Sulfur vacancies, calculated defect formation energy and gap between filled and empty levels

Calculations with r2SCAN+D3(BJ) in GPAW gave defect formation energy and gap between filled and empty levels for 13 sulfur vacancies, as tabulated below.

| crystal | crystal structure | defect | defect formation energy (eV) | gap between filled and empty levels (eV) |
|---|---|---|---|---|
| Mo2SeS3 | Pmm2 | S vacancy (site 2 of 3), cell of 23 atoms | 3.319 | 0.30 |
| WMo3SeS7 | Cm | S vacancy (site 6 of 7), cell of 23 atoms | 3.597 | 0.37 |
| Mo2Se3S | P3m1 | S vacancy, cell of 23 atoms | 3.662 | 0.07 |
| HfS2 | CdI2 type | S vacancy, cell of 26 atoms | 1.662 | 0.00 |
| SiS2 | Ibam | S vacancy, cell of 35 atoms | 2.706 | 3.10 |
| Mo4Se5S3 | Cm | S vacancy (site 3 of 3), cell of 23 atoms | 3.545 | 0.29 |
| PtSnSe2S2 | P3m1 | S vacancy (next to 3 Pt), cell of 23 atoms | 2.297 | 0.13 |
| Mo4Te3SeS4 | P3m1 | S vacancy (site 2 of 4), cell of 35 atoms | 3.699 | 0.00 |
| WMo3Se2S6 | Pmm2 | S vacancy (next to 1 Mo and 2 W), cell of 23 atoms | 3.663 | 0.32 |
| Bi2Sb2Te3S3 | R3m | S vacancy (site 1 of 3), cell of 29 atoms | 2.096 | 0.13 |
| Sn4SeS7 | Cm | S vacancy (site 3 of 7), cell of 23 atoms | 2.126 | 0.74 |
| W4SeS7 | Cm | S vacancy (site 5 of 7), cell of 23 atoms | 3.545 | 0.62 |
| Mo4Te3S5 | Cm | S vacancy (site 5 of 5), cell of 23 atoms | 3.458 | 0.00 |

Across these crystals, defect formation energy and gap between filled and empty levels vary without a clear connection.